For 10 crystals of two elements, the density of states near the Fermi level and Fermi velocity given here were calculated with r2SCAN, using VASP 6.6.1. The calculations start from structures that had been relaxed beforehand with PBE. The mean atomic mass follows from the formula, so it is not a calculated result.

| crystal | structure | DOS within 0.2 eV of the Fermi level (states/eV per atom) | mean Fermi velocity (×10⁵ m/s) | mean atomic mass (u) |
|---|---|---|---|---|
| SnPb | I-4m2 | 0.53 | 12.2 | 162.95 |
| AlCu | P4/nmm | 0.34 | 9.1 | 45.26 |
| NbW2 | I4/mmm | 0.40 | 8.1 | 153.53 |
| Al3Rh | P4/mmm | 0.37 | 7.5 | 45.96 |
| YCu | CsCl type | 0.56 | 6.2 | 76.23 |
| AlRu | CsCl type | 0.78 | 5.7 | 64.03 |
| HfW | Cmmm | 1.12 | 5.1 | 181.17 |
| TaCu | P4/nmm | 0.89 | 3.4 | 122.25 |
| Mn2Ni | I4/mmm | 1.16 | 2.5 | 56.19 |
| TiNi | Cmcm | 0.54 | 2.5 | 53.28 |

Taken as a whole, the table shows a tendency for the Fermi velocity to be lower in crystals whose density of states near the Fermi level is higher. For HfW (density of states near the Fermi level 1.12 states/eV per atom, Fermi velocity 5.1 ×10⁵ m/s) and TiNi (density of states near the Fermi level 0.54 states/eV per atom, Fermi velocity 2.5 ×10⁵ m/s), the tendency fails: the higher density of states near the Fermi level belongs to HfW, yet its Fermi velocity is higher. Although their densities of states near the Fermi level are close (0.53 states/eV per atom for SnPb, 0.54 states/eV per atom for TiNi), the Fermi velocities of SnPb and TiNi differ clearly: 12.2 ×10⁵ m/s against 2.5 ×10⁵ m/s.